Each row is one of 12 point defects in crystals that contain silicon. The maximum gap near the Fermi level and maximum atomic spin moment come from calculations with HSE06. The program was VASP. The geometries come from an earlier relaxation with PBEsol.

\begin{tabular}{lrrrr}
\hline
crystal & crystal structure & defect & max. gap near the Fermi level (eV) & max. spin moment of an atom (μB) \\
\hline
Si2GeN4 & Cc & Sb-doped, cell of 28 atoms & 1.6 & 0.18 \\
SiCO4 & P2\_1 & Ga-doped, cell of 24 atoms & 6.3 & 0.47 \\
Ca3SiO5 & R3m & N-doped, cell of 27 atoms & 3.5 & 0.55 \\
Si3GeO8 & Cmmm & P-doped, cell of 24 atoms & 2.4 & 0.43 \\
SiO2 & Ima2 & 12.5\% N & 3.6 & 0.58 \\
Hf2SiGeO8 & I-4 & Hf vacancy (site 1 of 2), cell of 23 atoms & 4.4 & 0.37 \\
Si3Ge & P-4m2 & Ge vacancy, cell of 63 atoms & 0.4 & 0.00 \\
Li2BeSiO4 & C222\_1 & 12.5\% F & 3.1 & 0.28 \\
HfSiC2 & P3m1 & Ga-doped, cell of 32 atoms & 0.8 & 0.21 \\
Si5GeN8 & Pm & N vacancy (site 2 of 8), cell of 27 atoms & 1.9 & 0.23 \\
ScNbSi2O8 & I-4m2 & Nb-on-Si antisite (site 1 of 2), cell of 36 atoms & 3.6 & 0.42 \\
SiC & zinc blende & In-doped, cell of 32 atoms & 1.9 & 0.08 \\
\hline
\end{tabular}

The maximum atomic spin moment ranges from 0.00 μB for the Ge vacancy in Si3Ge to 0.58 μB for SiO2 with 12.5% N. Crystals with a larger maximum gap near the Fermi level tend to have a larger maximum atomic spin moment as well. The rule is not strict. Compare the Hf vacancy in Hf2SiGeO8 and N-doped Ca3SiO5. The Hf vacancy in Hf2SiGeO8 has the larger maximum gap near the Fermi level, 4.4 eV against 3.5 eV. But its maximum atomic spin moment, 0.37 μB, is smaller than the 0.55 μB of N-doped Ca3SiO5. 7 crystals in the table contain oxygen. Their mean maximum atomic spin moment is 0.44 μB. The rest average 0.14 μB.